**Computed Young's modulus, Debye temperature, density of states near the Fermi level and density of crystals that contain selenium**

The table below lists Young's modulus, Debye temperature, density of states near the Fermi level and density for 11 crystals that contain selenium, all calculated with LDA in CP2K 2026.2.

| crystal | structure | Young's modulus (GPa) | elastic Debye temperature (K) | DOS within 0.2 eV of the Fermi level (states/eV per atom) | density (g/cm³) |
|---|---|---|---|---|---|
| ScBSe3 | I-4m2 | 115.2 | 369.42 | 0.3 | 5.00 |
| CuSe | zinc blende | 33.1 | 173.38 | 0.8 | 6.08 |
| GaInSe3 | R32 | 53.9 | 211.79 | 0.1 | 6.10 |
| Zn2Sn2TeSe3 | P4/mmm | 82.1 | 255.95 | 0.2 | 6.63 |
| ZnSnTeSe | P4/mmm | 73.8 | 236.43 | 0.3 | 6.73 |
| CdSnTeSe | P4/mmm | 72.5 | 224.49 | 0.2 | 6.97 |
| GeBi2Se4 | R-3m | 50.0 | 177.16 | 0.4 | 7.87 |
| GeBi2Te2Se2 | R-3m | 56.8 | 183.01 | 0.4 | 7.88 |
| BiSe | P2_1/c | 35.3 | 137.77 | 0.3 | 8.22 |
| HgGeTeSe | P4/mmm | 75.8 | 215.62 | 0.3 | 8.25 |
| CdHgTeSe | P4/mmm | 74.3 | 205.15 | 0.4 | 8.81 |

- There is a clear tendency in the table for a higher Young's modulus to come with a higher Debye temperature.
- The tendency does not hold for HgGeTeSe compared with ZnSnTeSe. Although the Young's modulus of HgGeTeSe is higher, at 75.8 GPa against 73.8 GPa, its Debye temperature of 215.62 K is lower than the 236.43 K of ZnSnTeSe.
- Of all entries, ScBSe3 has the highest Debye temperature, at 369.42 K, and BiSe the lowest, at 137.77 K.
- If we split the table, the 3 crystals that contain bismuth average 165.98 K in Debye temperature, the remaining ones 236.53 K.